A table of electron affinity and minimum direct gap for films with (111) faces

Each row is one of 10 films with (111) faces, and the columns give its electron affinity and minimum direct gap as calculated with r2SCAN using VASP.

```
crystal       crystal structure              film  electron affinity (eV)  minimum direct gap (eV)
Mg2Ge(111)         antifluorite             7.4 Å                   2.410                    1.220
Ba2Si(111)         antifluorite            18.5 Å                   1.573                    0.346
C(111)                  diamond  12.3 Å, H-capped                   0.408                    3.125
K2S(111)           antifluorite             8.5 Å                   0.813                    2.600
Mg2Sn(111)         antifluorite             7.8 Å                   2.842                    1.599
Na2S(111)          antifluorite             3.8 Å                   1.260                    2.876
Cs2TeI6(111)              Fm-3m            20.1 Å                   4.259                    1.713
BaCl2(111)             fluorite             8.5 Å                   1.286                    6.262
Sn(111)                 diamond   7.6 Å, H-capped                   4.307                    0.506
SrF2(111)              fluorite             9.9 Å                   0.887                    7.279
```

Compare the minimum direct gap and electron affinity columns: a larger minimum direct gap tends to go with a smaller electron affinity. Ba2Si(111) and Cs2TeI6(111) break the rule: Cs2TeI6(111) has a larger minimum direct gap (1.713 eV against 0.346 eV) and still a larger electron affinity (4.259 eV against 1.573 eV). The same happens with BaCl2(111) and K2S(111): the minimum direct gap of BaCl2(111) is larger (6.262 eV against 2.600 eV), but its electron affinity of 1.286 eV is larger than the 0.813 eV of K2S(111). Sn(111) has the largest electron affinity, 4.307 eV, and C(111) the smallest, 0.408 eV.